We calculated the band gaps of 13 crystals of three elements. The method was LAK, and the program was VASP. The results fill the table below. Before these calculations, the structures had been relaxed with PBEsol. The mean atomic mass is bookkeeping. It follows from the formula of each crystal.

```
crystal            mean atomic mass (u)  band gap (eV)
ScGaO3 (C2/m)                        33          4.830
Mg3ZnO4 (Pmmm)                       25          3.991
TaNbO5 (Pmc2_1)                      51          3.279
YAl2N3 (Cmc2_1)                      31          3.004
NaInO2 (R-3m)                        42          2.878
Zr2Se3S (C2)                         75          1.814
Sc2InN3 (P-3m1)                      41          1.651
GaInN2 (R3m)                         53          0.880
InTlS2 (P6_3/mmc)                    96          0.785
LiAg2Sn (Heusler)                    85          0.000
ZnIr2B2 (I4/mmm)                     94          0.000
Ge3Sn4Pb (Pm)                       112          0.000
CsAgF3 (I4/mcm)                      60          0.000
```

The 4 crystals that contain oxygen have a mean band gap of 3.744 eV. The others average 0.904 eV. The mean atomic mass and the band gap tend to move in opposite directions. Where the mean atomic mass is higher, the band gap is usually smaller. The tendency does not hold for InTlS2 and CsAgF3. With 96 u against 60 u, InTlS2 has the higher mean atomic mass, but with 0.785 eV against 0.000 eV, its band gap is larger.